## Maximum zone-centre phonon frequency without LO shift, volume per atom and elastic constant C12 of crystals of space group P3m1 that contain carbon

Tabulated are calculated maximum zone-centre phonon frequency without LO shift, volume per atom and elastic constant C12 (GFN1-xTB, tblite) for 11 crystals of space group P3m1 that contain carbon. Such calculations do not show whether all of these crystals can be made, and some exist only on paper.

| crystal | max. phonon at Γ, no LO shift (cm⁻¹) | volume per atom (Å³) | C12 (GPa) |
|---|---|---|---|
| TaSi3Ge3C | 764.97 | 19.19 | 73.4 |
| Si5Ge2SnC4 | 825.60 | 15.06 | 68.4 |
| Si7GeSnC7 | 855.14 | 12.61 | 92.2 |
| Si3SnC4 | 856.40 | 11.75 | 128.7 |
| NbSi5C6 | 820.88 | 11.71 | 120.3 |
| ZrSi3C4 | 821.34 | 12.63 | 104.4 |
| Si5Ge3PbC3 | 760.58 | 17.71 | 68.7 |
| HfSi3C4 | 846.13 | 12.53 | 102.1 |
| Si2SnC5 | 1037.24 | 10.65 | 151.9 |
| TiSi3C4 | 779.96 | 11.32 | 132.0 |
| TiGe3C4 | 738.65 | 12.19 | 107.5 |

A higher elastic constant C12 tends to go with a smaller volume per atom. Counter to this, the volume per atom of TaSi3Ge3C (19.19 Å³) is larger than that of Si5Ge2SnC4 (15.06 Å³), although TaSi3Ge3C has the higher elastic constant C12 (73.4 GPa against 68.4 GPa). Among these crystals, Si2SnC5 shows the highest elastic constant C12 and Si5Ge2SnC4 the lowest, with 151.9 GPa and 68.4 GPa.